Table of calculated formation energy, band gap and volume per atom: crystals that contain bismuth

This table gives calculated values, not measured ones: the formation energy, band gap and volume per atom of 11 crystals that contain bismuth, obtained with LDA in Quantum ESPRESSO.

```
crystal             formation energy (eV/atom)  band gap (eV)  volume per atom (Å³)
VBiC2 (R3m)                               0.98           0.26                16.285
NbBiC2 (R3m)                              0.85           0.40                18.217
TaBiC2 (R3m)                              0.77           0.83                18.265
HgBi3 (Cu3Au type)                        0.10           0.00                27.939
GaIn3Bi4 (P-43m)                          0.05           0.00                35.091
In2BiSb (P-4m2)                          -0.02           0.00                35.008
Al2BiSb (P-4m2)                          -0.04           0.60                29.679
K2SnBiAsS6 (P3)                          -0.72           1.28                25.131
InBiO4 (Cmcm)                            -1.16           0.00                14.669
Sr2TaBiO6 (P4/mmm)                       -2.62           0.00                14.607
Ba2TaBiO6 (Fm-3m)                        -2.87           2.55                15.305
```

Sorting by band gap leaves the volume per atom without a recognizable pattern. For the 3 crystals that contain tantalum, the mean band gap comes to 1.13 eV. The remaining crystals average 0.32 eV. With only one element exchanged down its group, the band gap grows step by step: VBiC2 0.26 eV, NbBiC2 0.40 eV, TaBiC2 0.83 eV.

With LDA, calculated volumes are usually a little too small, so the densities are a little too high.